The table below lists transverse speed of sound, minimum optical phonon frequency, longitudinal speed of sound and volume per atom for 15 crystals that contain antimony, calculated with PET-MAD-S 1.6+D3(BJ) in UPET 0.3.1.

| crystal | structure | transverse speed of sound (km/s) | min. optical phonon at Γ (cm⁻¹) | longitudinal speed of sound (km/s) | volume per atom (Å³) |
|---|---|---|---|---|---|
| Sb4Te5Se | C2/m | 1.7 | 38.4 | 2.908 | 31.9 |
| GaIn5Sb6 | P-4m2 | 2.0 | 33.9 | 3.644 | 33.4 |
| V2AuSbO7 | C2 | 2.0 | 71.0 | 3.453 | 14.3 |
| GaIn4Sb4P | Cm | 2.1 | 40.1 | 3.794 | 31.2 |
| GaIn5Sb4P2 | Cm | 2.1 | 31.8 | 3.896 | 30.2 |
| In3SbAsP | P3m1 | 2.1 | 36.1 | 3.996 | 29.1 |
| In3SbAsP | Pm | 2.1 | 33.7 | 4.020 | 29.0 |
| Ca2AgSb | Heusler | 2.2 | 69.0 | 3.887 | 26.1 |
| AlGa4Sb3AsP | Cm | 2.7 | 55.4 | 4.598 | 25.3 |
| LiSbS2 | P-3m1 | 2.7 | 69.1 | 4.627 | 20.1 |
| Al5Sb4As | I-4 | 2.7 | 80.9 | 4.776 | 27.7 |
| Al4SbAs3 | R3m | 3.0 | 49.1 | 5.372 | 24.1 |
| RuSb2 | Pnnm | 3.1 | 92.4 | 5.098 | 21.2 |
| TaSbO5 | Pm | 3.2 | 60.7 | 6.564 | 13.6 |
| Al10SbAsP8 | Pm | 4.0 | 53.3 | 6.943 | 21.2 |

At the top of the minimum optical phonon frequency range is RuSb2 with 92.4 cm⁻¹. At the bottom is GaIn5Sb4P2 with 31.8 cm⁻¹. Crystals with a higher minimum optical phonon frequency mostly have a smaller volume per atom.

An exception: Al5Sb4As has a minimum optical phonon frequency of 80.9 cm⁻¹ against 53.3 cm⁻¹ for Al10SbAsP8, so the higher value, but a volume per atom of 27.7 Å³ against 21.2 Å³, which is larger. Another exception: RuSb2 has a higher minimum optical phonon frequency than TaSbO5 (92.4 cm⁻¹ versus 60.7 cm⁻¹), while its volume per atom is larger (21.2 Å³ versus 13.6 Å³). The 5 crystals that contain indium have a mean minimum optical phonon frequency of 35.1 cm⁻¹. The others average 63.9 cm⁻¹. The calculations do not establish that all listed crystals can be made. Some exist only on paper.